The table below lists the calculated mean nearest-neighbour distance and band gap of 11 crystals of space group Pnma, obtained with PBEsol in VASP. The mean atomic mass in the table requires no calculation, since it follows from the formula.

```
crystal  mean nearest-neighbour distance (Å)  band gap (eV)  mean atomic mass (u)
MnCoN                                  1.971          0.000                 42.63
LaTiO3                                 2.087          0.000                 46.95
AlSiP3                                 2.258          0.158                 29.60
Y2Se2O                                 2.454          1.578                 70.35
TiRuSi                                 2.476          0.000                 59.01
GaIr                                   2.557          0.000                130.97
CaCl2                                  2.801          4.996                 36.99
GaCd                                   2.807          0.000                 91.07
SrCaSn                                 3.254          0.245                 82.14
Cs2S                                   3.388          2.226                 99.29
Cs2Se                                  3.514          1.926                114.93
```

Looking down the table, the crystals with a higher mean atomic mass mostly show a larger mean nearest-neighbour distance as well. Not every crystal follows this pattern. Compare Y2Se2O and CaCl2, whose mean atomic mass values are 70.35 u and 36.99 u, respectively. Although the mean atomic mass of Y2Se2O is higher, its mean nearest-neighbour distance (2.454 Å) is smaller than that of CaCl2 (2.801 Å). A similar case is GaIr compared with SrCaSn. Although the mean atomic mass of GaIr is higher (130.97 u versus 82.14 u), its mean nearest-neighbour distance is smaller, at 2.557 Å compared with 3.254 Å.